# Maximum atomic spin moment and maximum gap near the Fermi level for a set of point defects in crystals that contain chromium

Calculations with VASP at the r2SCAN level furnish the maximum atomic spin moment and maximum gap near the Fermi level of the 12 point defects in crystals that contain chromium collected in the following table.

```
crystal     crystal structure                                               defect  max. spin moment of an atom (μB)  max. gap near the Fermi level (eV)
MgCr2O4              I4_1/amd                         Mg vacancy, cell of 27 atoms                              2.78                                 2.3
LiCr3O8                  Pnnm            O vacancy (site 1 of 3), cell of 47 atoms                              2.73                                 0.7
NaCrS2                   R-3m                                              12.5% P                              3.08                                 0.8
MgCr4CoO8               F-43m                                              12.5% N                              2.90                                 0.7
Cr2CdSe4               spinel                           Fe-doped, cell of 28 atoms                              3.38                                 0.5
CrGaO3                    R3c                                             12.5% Ge                              3.08                                 2.3
Cr2CdS4                spinel                         Cr vacancy, cell of 27 atoms                              3.07                                 0.5
Cr2CdO4                spinel                           Al-doped, cell of 28 atoms                              3.03                                 1.6
CrClO                       –                                       12.5% N, sheet                              2.91                                 1.2
CrAl3Cd2S8               R-3m  S vacancy (next to 3 Al and 1 Cd), cell of 27 atoms                              3.04                                 0.8
Cr2CoO4                spinel                           Mn-doped, cell of 28 atoms                              4.37                                 1.6
VCrO4                    Cmcm                                               25% Hf                              2.73                                 1.4
```

Knowing the maximum gap near the Fermi level of a crystal in this set would tell one little about its maximum atomic spin moment.